Here are band gap, transverse speed of sound, bulk modulus and longitudinal speed of sound for 11 crystals of space group Cm that contain oxygen. Every value was calculated with PBEsol, using the unnamed code.

| crystal | band gap (eV) | transverse speed of sound (km/s) | bulk modulus (GPa) | longitudinal speed of sound (km/s) |
|---|---|---|---|---|
| In4Te5O | 0.5 | 1.4 | 19 | 2.46 |
| LuYO3 | 3.8 | 2.8 | 138 | 5.30 |
| CaMg2ZnCd2O6 | 1.3 | 2.4 | 108 | 5.54 |
| BaSr3CaO5 | 2.5 | 3.2 | 91 | 5.63 |
| Sc2GeSnO7 | 3.5 | 3.2 | 117 | 6.30 |
| Sc2TiSnO7 | 4.1 | 3.3 | 128 | 6.76 |
| Sc2NbSbO8 | 3.2 | 3.4 | 157 | 7.17 |
| Mg2Zr3TiO10 | 3.4 | 3.8 | 153 | 7.39 |
| NbAl2SbO8 | 2.9 | 4.0 | 178 | 7.75 |
| ScAlO3 | 3.2 | 3.9 | 163 | 7.97 |
| Mg2ZrTi3O10 | 3.0 | 4.2 | 164 | 8.10 |

Mostly, the crystals with a higher bulk modulus also show a higher transverse speed of sound. An exception shows up with LuYO3, whose bulk modulus of 138 GPa is higher than that of BaSr3CaO5 (91 GPa). Its transverse speed of sound, 2.8 km/s, is nonetheless lower than the 3.2 km/s of BaSr3CaO5. For In4Te5O the bulk modulus is 19 GPa, the lowest in the set, whereas NbAl2SbO8 reaches 178 GPa, the highest.